For 11 crystals that contain carbon, the Fermi velocities were calculated with PBEsol in SIESTA 5.4.2. The results are given below. Before the present calculations, each structure was relaxed with rev-vdW-DF2. Unlike the other columns, the mean atomic mass follows from the formula alone.

```
crystal,mean atomic mass (u),mean Fermi velocity (×10⁵ m/s)
TiSiC2 (Pmm2),25.0,4.71
SiSnC2 (Pmm2),42.7,6.87
TiBeTeC (R3m),49.1,3.28
BeGeTeC (R3m),55.3,7.33
SnGeSiC (R3m),57.9,8.40
ZrBeTeC (R3m),60.0,3.77
TiGeSnC (R3m),62.8,4.64
SiPbC2 (Pmm2),64.8,7.92
BeSnTeC (R3m),66.8,7.24
HfGeSnC (R3m),95.5,7.21
GeSnPbC (R3m),102.6,4.95
```

Across the table, SnGeSiC is at the top end of the Fermi velocity range with 8.40 ×10⁵ m/s, and TiBeTeC is at the bottom end with 3.28 ×10⁵ m/s. In this set, the Fermi velocity does not follow the mean atomic mass in any clear way. Averaged over the 3 crystals that contain titanium, the Fermi velocity is 4.21 ×10⁵ m/s. For the rest of the table the mean is 6.71 ×10⁵ m/s.